Results of a calculation of change in volume per atom and distance to the site's neighbours for selenium-doped crystals that contain bromine

In a series of VASP 6.6.1 calculations with PBE, the change in volume per atom and distance to the site's neighbours were determined for 10 selenium-doped crystals that contain bromine, and the table summarizes the outcome.

| crystal | crystal structure | defect | change in volume (%) | mean distance to neighbours (Å) |
|---|---|---|---|---|
| In2IBr | Amm2 | Se-doped, cell of 24 atoms | -3.06 | 2.7855 |
| K2IBr | P4/mmm | Se-doped, cell of 32 atoms | -1.49 | 3.5915 |
| GdBrO | P4/nmm | Se-doped, cell of 24 atoms | -1.28 | 3.7789 |
| YBe2BrN2 | P-6m2 | Se-doped, cell of 24 atoms | -1.14 | 2.2572 |
| ScV2BrN2 | P-6m2 | Se-doped, cell of 24 atoms | -0.37 | 2.3266 |
| K2PdBr4 | P4/mmm | Se-doped, cell of 28 atoms | 0.17 | 2.3666 |
| Rb3BrCl2 | P-6m2 | Se-doped, cell of 24 atoms | 0.26 | 3.5029 |
| K4Br3Cl | Pm-3m | Se-doped, cell of 32 atoms | 0.48 | 3.3576 |
| Mg2PBr | R3m | Se-doped, cell of 28 atoms | 1.05 | 2.6147 |
| Cs2InAgBr6 | I4/mmm | Se-doped, cell of 30 atoms | 6.69 | 2.5245 |

No evident connection between the distance to the site's neighbours and the change in volume per atom can be read from the table. The distance to the site's neighbours spans a range from 2.2572 Å for Se-doped YBe2BrN2 up to 3.7789 Å for Se-doped GdBrO.